Here we summarize EAM calculations in LAMMPS of the distance to the site's neighbours and change in volume per atom for 9 point defects in crystals that contain palladium.

| crystal | crystal structure | defect | mean distance to neighbours (Å) | change in volume (%) |
|---|---|---|---|---|
| Co9Pd5 | P3m1 | 11.1% Fe | 2.604 | 0.2 |
| Fe3Co5Pd2 | P3m1 | 16.7% Cu | 2.607 | 0.2 |
| Co2Pd | I4/mmm | 20% Cu | 2.610 | -1.8 |
| CuPd | CsCl type | 6.25% Pt | 2.634 | 0.3 |
| FePd | R-3m | Co-doped, cell of 32 atoms | 2.657 | -0.1 |
| NiPd | P-3m1 | 8.33% Cu | 2.666 | -1.0 |
| Pd | fcc | Pt-doped, cell of 27 atoms | 2.743 | -0.1 |
| AuPd | R-3m | 12.5% Pt, +1% biaxial strain in the (0001) plane | 2.811 | -0.5 |
| PdPt | P4/mmm | 25% Pb, −0.5% biaxial strain in the (001) plane | 2.838 | 9.0 |

The change in volume per atom and the distance to the site's neighbours do not show any clear connection across these crystals.